Below are 11 crystals of space group R-3m with their elastic constant C44 and maximum zone-centre phonon frequency without LO shift. The values come from MACE-MPA-0 calculations in MACE.

```
crystal     C44 (GPa)  max. phonon at Γ, no LO shift (cm⁻¹)
EuZnSe2         15.76                                 158.0
MgAg            23.72                                 213.8
MgCd2Ag4Sn       8.54                                 186.5
InAgAuPd        12.26                                 144.2
Fe5Ni           24.08                                 231.8
Fe3Mo3Sn2       27.30                                 240.0
Li7AuO4          7.12                                 793.9
BaAu4P2          9.92                                 171.3
NaPt2S3          4.52                                 323.3
GeSnS2          41.22                                 235.4
InAgO2          16.68                                 521.6
```

The highest elastic constant C44 belongs to GeSnS2 (41.22 GPa) and the lowest to NaPt2S3 (4.52 GPa). In this table the elastic constant C44 and the maximum zone-centre phonon frequency without LO shift show no clear relation. The 3 crystals that contain tin have a mean elastic constant C44 of 25.69 GPa. The others average 14.26 GPa.